Consider 9 films that contain copper. For each of them, electron affinity, minimum direct gap, surface energy and ionisation energy were calculated with PBEsol, using VASP 6.6.1, and the results are collected in the table.

| crystal | crystal structure | film | electron affinity (eV) | minimum direct gap (eV) | surface energy (J/m²) | ionisation energy (eV) |
|---|---|---|---|---|---|---|
| CuCl(110) | zinc blende | 16.9 Å | 4.030 | 1.4 | -0.16 | 5.41 |
| CaAlCuSb2(11-20) | P3m1 | 8.8 Å | 3.427 | 0.7 | 0.55 | 3.90 |
| LaCuSO(100) | P4/nmm | 3.9 Å | 2.971 | 1.3 | 0.84 | 4.27 |
| MgCu2O3(100) | Pmmn | 4.0 Å | 5.074 | 0.2 | 1.01 | 5.29 |
| InCu3O2(0001) | R-3m | 13.1 Å | 4.056 | 0.3 | 0.09 | 4.32 |
| Na3Cu2F5(110) | I4/mmm | 7.1 Å | 2.677 | 0.9 | 0.15 | 3.25 |
| YCuTe2(11-20) | P3m1 | 4.3 Å | 3.595 | 1.5 | 0.47 | 5.06 |
| HfCu2Se3(110) | C2/m | 11.2 Å | 4.573 | 0.8 | 0.60 | 5.32 |
| Cu2IN(100) | C2 | 4.7 Å | 5.025 | 0.4 | 0.46 | 5.38 |

At the top of the range stands MgCu2O3(100), with a surface energy of 1.01 J/m². At the bottom stands CuCl(110), with -0.16 J/m². If the crystals are sorted by minimum direct gap, the surface energy column does not follow in any clear way.